## Calculated density, mean nearest-neighbour distance and formation energy of crystals that contain gallium

We calculate the density, mean nearest-neighbour distance and formation energy of 16 crystals that contain gallium. We use PBEsol and run the calculations in Quantum ESPRESSO. The table below shows the results. The mean atomic mass is not a calculated result. It follows from the formula alone.

| crystal | structure | density (g/cm³) | mean nearest-neighbour distance (Å) | formation energy (eV/atom) | mean atomic mass (u) |
|---|---|---|---|---|---|
| Zn4GaRe | F-43m | 10.4 | 2.571 | 0.309 | 86.2 |
| Ga6Sb3As2P | Pm | 5.3 | 2.470 | -0.186 | 80.4 |
| AlGa2In3As6 | P3m1 | 5.2 | 2.522 | -0.235 | 80.0 |
| Ga4Sb2AsP | P-42m | 5.3 | 2.469 | -0.191 | 78.5 |
| GaInBi2O6 | P-6m2 | 8.1 | 2.091 | -1.416 | 69.8 |
| GaInAsN | I2_12_12_1 | 6.2 | 2.160 | -0.140 | 68.4 |
| VGa2 | P6_222 | 7.2 | 2.561 | -0.064 | 63.5 |
| AlGa2As2P | C2 | 4.4 | 2.396 | -0.383 | 57.9 |
| Al2GaAs2P | P3m1 | 3.8 | 2.411 | -0.434 | 50.8 |
| Al3GaAs2P2 | P3m1 | 3.5 | 2.396 | -0.459 | 45.3 |
| Ga6PN5 | P3m1 | 5.7 | 1.980 | -0.437 | 43.3 |
| Sc2GaInN4 | P4mm | 6.1 | 2.155 | -1.012 | 41.3 |
| GaAlP2 | P2/m | 3.2 | 2.294 | -0.285 | 39.7 |
| AlGa4N5 | I-4 | 5.6 | 1.918 | -0.778 | 37.6 |
| Zn2Al3GaO8 | R-3m | 5.0 | 1.930 | -2.487 | 29.2 |
| LiGaPdH6 | P-31c | 4.2 | 1.769 | -0.007 | 21.0 |

The table shows a trend. The mean nearest-neighbour distance is usually larger in crystals whose mean atomic mass is higher. Al3GaAs2P2 has a mean atomic mass of 45.3 u and a mean nearest-neighbour distance of 2.396 Å. GaInBi2O6 has a higher mean atomic mass, 69.8 u. Its mean nearest-neighbour distance, 2.091 Å, is nonetheless smaller. This pair goes against the trend. At the top of the mean nearest-neighbour distance scale stands Zn4GaRe, with 2.571 Å. At the bottom stands LiGaPdH6, with 1.769 Å.